We consider 9 films with (100) faces. For each of them, ionisation energy, electron affinity and minimum direct gap were calculated with optB88-vdW, using SIESTA. All crystal structures had been optimized with r2SCAN before the calculations.

\begin{tabular}{lrrrrr}
\hline
crystal & crystal structure & film & ionisation energy (eV) & electron affinity (eV) & minimum direct gap (eV) \\
\hline
Sr2TiSnO6(100) & P4/mbm & 8.5 Å & 6.12 & 3.91 & 2.22 \\
LiC(100) & Immm & 5.4 Å & 6.04 & 2.56 & 3.50 \\
YClO(100) & P4/nmm & 9.7 Å & 6.03 & 1.60 & 4.70 \\
Mg2Cd2HgTeSe4(100) & C2 & 4.8 Å & 5.84 & 4.44 & 1.40 \\
AlGa4As5(100) & Imm2 & 4.0 Å & 5.34 & 3.55 & 1.79 \\
Ge(100) & P4\_32\_12 & 5.9 Å, H-capped & 5.31 & 3.89 & 1.43 \\
AlIn2As3(100) & I-4m2 & 4.2 Å & 5.23 & 3.53 & 1.71 \\
AlGa2Sb3(100) & Imm2 & 8.7 Å & 4.67 & 3.88 & 0.87 \\
LaZnSbO(100) & P4/nmm & 8.4 Å & 2.94 & 2.33 & 0.61 \\
\hline
\end{tabular}

Look at the column for the minimum direct gap. Its largest entry, 4.70 eV, is that of YClO(100). Its smallest entry, 0.61 eV, is that of LaZnSbO(100). The ionisation energy and the minimum direct gap go roughly hand in hand here. A higher ionisation energy generally comes with a larger minimum direct gap.

An exception to the trend: Sr2TiSnO6(100) has a higher ionisation energy than YClO(100) (6.12 eV against 6.03 eV), but a smaller minimum direct gap (2.22 eV against 4.70 eV). Next, compare Mg2Cd2HgTeSe4(100) with AlIn2As3(100). This comparison also goes against the tendency. The ionisation energy is 5.84 eV for Mg2Cd2HgTeSe4(100) and 5.23 eV for AlIn2As3(100), so the ionisation energy of Mg2Cd2HgTeSe4(100) is higher. The minimum direct gap is 1.40 eV for Mg2Cd2HgTeSe4(100) and 1.71 eV for AlIn2As3(100). Thus the minimum direct gap of Mg2Cd2HgTeSe4(100) is smaller than that of AlIn2As3(100).